# Elastic constant C12, formation energy and Young's modulus of crystals of three elements

For 9 crystals of three elements, we calculate the elastic constant C12, formation energy and Young's modulus with HSE06, running the calculations in the unnamed code, and collect the results in the table below.

| crystal | structure | C12 (GPa) | formation energy (eV/atom) | Young's modulus (GPa) |
|---|---|---|---|---|
| NbCu6Mo | P4/mmm | 68 | 0.2988 | 146.66 |
| ZnAl2Te4 | P-42m | 32 | -0.5972 | 55.60 |
| TaAlCu2 | P4/mmm | 105 | -0.0883 | 199.35 |
| AlGaSe5 | I-4 | -14 | -0.5421 | 48.37 |
| TiAl5Co | P4/mmm | 51 | -0.3993 | 197.81 |
| BeCu3S4 | P-43m | 70 | -0.3510 | 88.10 |
| TiMo3N4 | P-3m1 | 240 | -0.6941 | 571.37 |
| TaMo3N4 | P-3m1 | 236 | -0.5209 | 613.08 |
| NbAl5Ni2 | I4/mmm | 67 | -0.6014 | 238.36 |

The highest Young's modulus belongs to TaMo3N4 (613.08 GPa) and the lowest to AlGaSe5 (48.37 GPa). Crystals with a higher elastic constant C12 mostly have a higher Young's modulus as well. Compare BeCu3S4 with TiAl5Co. The elastic constant C12 is higher for BeCu3S4, 70 GPa against 51 GPa, and still the Young's modulus of BeCu3S4 is lower: 88.10 GPa against 197.81 GPa.